A look at the minimum direct gap, ionisation energy and electron affinity of films that contain aluminium

I ran r2SCAN+rVV10 calculations in VASP 6.6.1 for 12 films that contain aluminium, and the table collects the resulting minimum direct gap, ionisation energy and electron affinity. The atomic positions and cells had been relaxed with r2SCAN before I ran these calculations.

```json
[
  {"crystal": "AlGaS3(010)", "crystal structure": "Cc", "film": "12.8 Å", "minimum direct gap (eV)": 2.54, "ionisation energy (eV)": 6.7, "electron affinity (eV)": 4.173},
  {"crystal": "AlInAsP(100)", "crystal structure": "Pmn2_1", "film": "6.1 Å", "minimum direct gap (eV)": 0.96, "ionisation energy (eV)": 5.6, "electron affinity (eV)": 4.694},
  {"crystal": "Al3SbAs2(11-20)", "crystal structure": "P3m1", "film": "8.3 Å", "minimum direct gap (eV)": 1.48, "ionisation energy (eV)": 5.4, "electron affinity (eV)": 4.167},
  {"crystal": "AlBSbN(11-20)", "crystal structure": "P3m1", "film": "5.1 Å", "minimum direct gap (eV)": 0.69, "ionisation energy (eV)": 4.6, "electron affinity (eV)": 4.362},
  {"crystal": "AlN(110)", "crystal structure": "zinc blende", "film": "4.6 Å", "minimum direct gap (eV)": 2.68, "ionisation energy (eV)": 5.4, "electron affinity (eV)": 3.316},
  {"crystal": "Al2SbAs(11-20)", "crystal structure": "R3m", "film": "6.3 Å", "minimum direct gap (eV)": 0.38, "ionisation energy (eV)": 5.3, "electron affinity (eV)": 4.972},
  {"crystal": "AlBN2(11-20)", "crystal structure": "P3m1", "film": "10.0 Å", "minimum direct gap (eV)": 3.09, "ionisation energy (eV)": 5.3, "electron affinity (eV)": 2.212},
  {"crystal": "Sc2AlN3(001)", "crystal structure": "I4/mmm", "film": "13.1 Å", "minimum direct gap (eV)": 0.50, "ionisation energy (eV)": 3.2, "electron affinity (eV)": 2.694},
  {"crystal": "Al2CO(11-20)", "crystal structure": "P-6m2", "film": "6.9 Å", "minimum direct gap (eV)": 2.91, "ionisation energy (eV)": 5.4, "electron affinity (eV)": 2.752},
  {"crystal": "GaAlAs2(11-20)", "crystal structure": "R3m", "film": "8.0 Å", "minimum direct gap (eV)": 1.83, "ionisation energy (eV)": 5.5, "electron affinity (eV)": 4.081},
  {"crystal": "ScAl3N4(11-20)", "crystal structure": "P3m1", "film": "8.0 Å", "minimum direct gap (eV)": 2.89, "ionisation energy (eV)": 5.1, "electron affinity (eV)": 2.234},
  {"crystal": "ScAl2GaO6(10-10)", "crystal structure": "P-3m1", "film": "10.9 Å", "minimum direct gap (eV)": 2.99, "ionisation energy (eV)": 6.3, "electron affinity (eV)": 3.300}
]
```

If I sort the table by minimum direct gap, AlBN2(11-20) comes out on top at 3.09 eV and Al2SbAs(11-20) at the bottom at 0.38 eV. The electron affinity and the minimum direct gap largely move against each other: the larger the one, the smaller the other, as a rule. The tendency does not hold for AlGaS3(010) compared with Sc2AlN3(001). Although the electron affinity of AlGaS3(010) is larger (4.173 eV against 2.694 eV), its minimum direct gap, 2.54 eV, is larger than the 0.50 eV of Sc2AlN3(001). On average, the minimum direct gap is 0.85 eV for the 3 crystals that contain antimony and 2.27 eV for the rest.